The table below collects the calculated minimum direct gaps of 13 crystals that contain chlorine, obtained with LDA in FLEUR MaX-R8.1. The structures used here had been relaxed beforehand with r2SCAN. As for the mean atomic mass, it follows from the formula and involves no calculation.

```
crystal	structure	minimum direct gap (eV)	mean atomic mass (u)
K2PdCl4	P4/mmm	1.394	46.6
Cs2ZrCl6	Fm-3m	3.541	63.3
CsCl	rock salt	4.512	84.2
Ca2NCl	R-3m	2.221	32.4
Tl6Br5Cl	C2/m	1.698	138.4
Ba2NCl	R-3m	0.939	81.0
Na3YCl6	Fm-3m	3.612	37.1
CsGeCl3	cubic perovskite	0.773	62.4
Cs2AgSbCl6	Fm-3m	2.215	70.8
Sr2NCl	R-3m	1.784	56.2
MgZn3Cl8	Immm	2.696	42.0
K2AgSbCl6	Fm-3m	2.219	52.1
KPbCl3	cubic perovskite	1.871	70.5
```

Across these crystals, the minimum direct gap does not follow the mean atomic mass in any evident way. Although Cs2ZrCl6 and CsGeCl3 are almost alike in mean atomic mass, at 63.3 u and 62.4 u, their minimum direct gaps of 3.541 eV and 0.773 eV are clearly apart. Down the series Ca2NCl 2.221 eV, Sr2NCl 1.784 eV, Ba2NCl 0.939 eV, the minimum direct gap falls at each step.